### The change in volume per atom and maximum gap near the Fermi level of gallium-doped crystals from calculation

The 9 gallium-doped crystals in the table were treated with PBE in VASP, and their change in volume per atom and maximum gap near the Fermi level are given as calculated.

| crystal | crystal structure | defect | change in volume (%) | max. gap near the Fermi level (eV) |
|---|---|---|---|---|
| LiC | Immm | Ga-doped, cell of 32 atoms | 4.71 | 0.934 |
| SiGeO4 | P2_1/c | Ga-doped, cell of 36 atoms | 2.52 | 2.517 |
| SiO2 | P6_322 | Ga-doped, cell of 36 atoms | 2.50 | 5.144 |
| SiC | P6_3mc | Ga-doped, cell of 32 atoms | 1.25 | 1.948 |
| Si7Sn | P-4m2 | Ga-doped, cell of 32 atoms | 0.47 | 0.293 |
| MgZnCdS3 | P3m1 | Ga-doped, cell of 36 atoms | -0.19 | 1.306 |
| ZnCd3Se2S2 | Pm | Ga-doped, cell of 32 atoms | -0.21 | 0.549 |
| Cs2PbCl6 | Fm-3m | Ga-doped, cell of 36 atoms | -1.66 | 2.393 |
| SnF2 | P4_12_12 | Ga-doped, cell of 24 atoms | -1.73 | 1.408 |

Across the table, the change in volume per atom varies without evident dependence on the maximum gap near the Fermi level. The smallest change in volume per atom, -1.73 %, belongs to Ga-doped SnF2, and the largest, 4.71 %, to Ga-doped LiC.